Calculated maximum shift of a host atom, density of states near the Fermi level and outward shift of the neighbours of point defects in crystals that contain sulfur

The following table gives calculated values of the maximum shift of a host atom, density of states near the Fermi level and outward shift of the neighbours for 7 point defects in crystals that contain sulfur. All calculations were carried out with r2SCAN+D3(BJ) in VASP.

| crystal | crystal structure | defect | max. shift of a host atom (Å) | DOS within 0.4 eV of the Fermi level (states/eV per atom) | mean outward shift of neighbours (Å) |
|---|---|---|---|---|---|
| Bi3Sb3Se4S2 | P3m1 | Sb-on-Se antisite (site 2 of 4), cell of 36 atoms | 0.152 | 0.182 | 0.009 |
| TaMoSe2S2 | R3m | Se vacancy (next to 3 Ta), cell of 23 atoms | 0.407 | 0.188 | 0.169 |
| Sn2TeS3 | P3m1 | Te-on-Sn antisite (next to 6 S), cell of 24 atoms | 0.078 | 0.199 | 0.078 |
| NbWS4 | Pmma | W-on-Nb antisite, cell of 24 atoms | 0.043 | 0.355 | -0.038 |
| TiMoSe2S2 | P-6m2 | Mo-on-Ti antisite, cell of 24 atoms | 0.032 | 0.396 | -0.025 |
| TaMoS4 | P-6m2 | Ta-on-Mo antisite, cell of 24 atoms | 0.025 | 0.447 | 0.023 |
| HfNbS4 | P-3m1 | Hf vacancy, cell of 23 atoms | 0.037 | 0.652 | 0.028 |

Among the crystals of the table, the Hf vacancy in HfNbS4 had the highest density of states near the Fermi level, at 0.652 states/eV per atom, and the Sb-on-Se antisite in Bi3Sb3Se4S2 the lowest, at 0.182 states/eV per atom. As a tendency, the maximum shift of a host atom decreased across the table as the density of states near the Fermi level increased.

One exception was the Se vacancy in TaMoSe2S2: its density of states near the Fermi level was higher than that of the Sb-on-Se antisite in Bi3Sb3Se4S2 (0.188 states/eV per atom against 0.182 states/eV per atom), yet its maximum shift of a host atom, 0.407 Å, was larger than the 0.152 Å of the Sb-on-Se antisite in Bi3Sb3Se4S2. Crystals that contain selenium, of which there were 3, had a mean density of states near the Fermi level of 0.255 states/eV per atom, compared with 0.413 states/eV per atom for all others.